This table lists the Drude plasma energy, lattice parameter b and transverse speed of sound of 6 crystals of space group Pmmm that contain molybdenum, calculated with PBEsol in the unnamed code.

```
crystal,Drude plasma energy (eV),b (Å),transverse speed of sound (km/s)
CoNiMo2,5.859,3.694,3.503
AlIrWMo,4.681,4.205,2.759
RhIrWMo,7.174,3.868,3.358
TiCu2Mo,6.201,3.888,2.691
PtIrWMo,6.241,3.854,3.215
IrRuWMo,7.795,3.883,3.203
```

Of the crystals listed, CoNiMo2 has the highest transverse speed of sound (3.503 km/s) and TiCu2Mo the lowest (2.691 km/s). In general, a larger lattice parameter b is accompanied by a lower transverse speed of sound, with some exceptions. One case that departs from this is AlIrWMo, whose lattice parameter b of 4.205 Å exceeds the 3.888 Å of TiCu2Mo, while its transverse speed of sound of 2.759 km/s is higher than the 2.691 km/s of TiCu2Mo. These calculations do not indicate which of the crystals can actually be made. Some of the entries exist only on paper.